Calculated formation energy and density of states near the Fermi level of crystals that contain nitrogen

For 8 crystals that contain nitrogen I computed formation energy and density of states near the Fermi level at the PBEsol level in GPAW. The table gives the values. The mean atomic mass is not a result of the calculations. It follows directly from the formula.

```
crystal    structure  formation energy (eV/atom)  DOS within 0.2 eV of the Fermi level (states/eV per atom)  mean atomic mass (u)
ZrV3N4        I4/mmm                     -1.2335                                                       0.84                  37.5
Nb4VN5         P-6m2                     -1.3207                                                       0.14                  49.3
HfTi2N3       I4/mmm                     -1.8739                                                       0.36                  52.7
HfNbV2N4       P-6m2                     -1.3007                                                       0.28                  53.7
TiNbBr2N2      P-6m2                     -0.7462                                                       0.42                  54.8
Zr3CN            R3c                     -1.1559                                                       0.74                  59.9
Zr2InN      P6_3/mmc                     -1.2450                                                       0.40                  77.8
W2N         I4_1/amd                     -0.2255                                                       0.57                 127.2
```

Sorting by density of states near the Fermi level shows a tendency: the crystals with a higher density of states near the Fermi level mostly have a higher formation energy. An exception is ZrV3N4: its density of states near the Fermi level (0.84 states/eV per atom) is higher than that of TiNbBr2N2 (0.42 states/eV per atom), yet its formation energy (-1.2335 eV/atom) is lower than that of TiNbBr2N2 (-0.7462 eV/atom). For the 3 crystals that contain zirconium, the density of states near the Fermi level averages 0.66 states/eV per atom. For all other crystals in the table it averages 0.35 states/eV per atom.